Tabulated surface energy, work function and band gap of films with (11-20) faces

Listed below are 13 films with (11-20) faces together with their surface energy, work function and band gap, as calculated with PBE using Quantum ESPRESSO.

\begin{tabular}{lrrrrr}
\hline
crystal & crystal structure & film & surface energy (J/m²) & work function (eV) & band gap (eV) \\
\hline
CoPt(11-20) & R-3m & 4.1 Å & 2.04 & 4.978 & 0.000 \\
CuPt(11-20) & R-3m & 5.5 Å & 1.88 & 5.083 & 0.000 \\
WC(11-20) & WC type & 10.2 Å & 3.77 & 4.654 & 0.000 \\
ZrRuN2(11-20) & R-3m & 8.3 Å & 2.75 & 3.952 & 0.000 \\
NiPdBi2(11-20) & P-3m1 & 8.5 Å & 0.69 & 4.302 & 0.000 \\
MoN(11-20) & P6\_3/mmc & 7.1 Å & 2.30 & 4.235 & 0.000 \\
CuRh(11-20) & WC type & 5.3 Å & 1.96 & 4.580 & 0.000 \\
FeNiPt(11-20) & P3m1 & 5.3 Å & 1.97 & 4.680 & 0.000 \\
Zr2NiPtSn2(11-20) & R3m & 8.9 Å & 1.74 & 4.041 & 0.000 \\
YInN2(11-20) & R-3m & 5.2 Å & 1.91 & 3.634 & 0.000 \\
CrSb(11-20) & NiAs type & 8.0 Å & 1.00 & 4.591 & 0.000 \\
RhGe(11-20) & wurtzite & 3.7 Å & 0.30 & 4.779 & 0.000 \\
Nb4CS2N(11-20) & P-3m1 & 6.6 Å & 1.48 & 3.982 & 0.000 \\
\hline
\end{tabular}

Here the surface energy varies without clear regard to the work function. Of all entries, WC(11-20) shows the highest surface energy and RhGe(11-20) the lowest, with values of 3.77 J/m² and 0.30 J/m².